Calculated values of surface energy and mean nearest-neighbour distance are tabulated for 9 films with (100) faces that contain germanium. The method is PET-OMAD-S and the program UPET.

```json
[
  {"crystal": "Hf3Ge2(100)", "crystal structure": "P4/mbm", "film": "7.1 Å", "surface energy (J/m²)": 2.160, "mean nearest-neighbour distance (Å)": 2.67},
  {"crystal": "TiTaSi2Ge2(100)", "crystal structure": "C2", "film": "6.4 Å", "surface energy (J/m²)": 1.905, "mean nearest-neighbour distance (Å)": 2.57},
  {"crystal": "W2MoSi4Ge2(100)", "crystal structure": "Fmm2", "film": "9.2 Å", "surface energy (J/m²)": 1.977, "mean nearest-neighbour distance (Å)": 2.55},
  {"crystal": "W3Si5Ge(100)", "crystal structure": "Fmm2", "film": "9.1 Å", "surface energy (J/m²)": 2.126, "mean nearest-neighbour distance (Å)": 2.54},
  {"crystal": "VW3Si6Ge2(100)", "crystal structure": "C2/m", "film": "7.9 Å", "surface energy (J/m²)": 2.190, "mean nearest-neighbour distance (Å)": 2.53},
  {"crystal": "TiPtSiGe(100)", "crystal structure": "Pmn2_1", "film": "7.3 Å", "surface energy (J/m²)": 1.598, "mean nearest-neighbour distance (Å)": 2.46},
  {"crystal": "NiPdGe2(100)", "crystal structure": "Pmn2_1", "film": "3.5 Å", "surface energy (J/m²)": 1.288, "mean nearest-neighbour distance (Å)": 2.41},
  {"crystal": "Si2Ge2SnC(100)", "crystal structure": "I-4m2", "film": "3.7 Å", "surface energy (J/m²)": 0.741, "mean nearest-neighbour distance (Å)": 2.16},
  {"crystal": "ZnGeN2(100)", "crystal structure": "Pna2_1", "film": "5.5 Å", "surface energy (J/m²)": 1.545, "mean nearest-neighbour distance (Å)": 1.80}
]
```

The mean nearest-neighbour distance and the surface energy tend to rise together. Compare TiTaSi2Ge2(100) with VW3Si6Ge2(100): the mean nearest-neighbour distance is 2.57 Å and 2.53 Å respectively, so TiTaSi2Ge2(100) has the larger mean nearest-neighbour distance, yet its surface energy is lower (1.905 J/m² against 2.190 J/m²). The largest mean nearest-neighbour distance belongs to Hf3Ge2(100) (2.67 Å) and the smallest to ZnGeN2(100) (1.80 Å).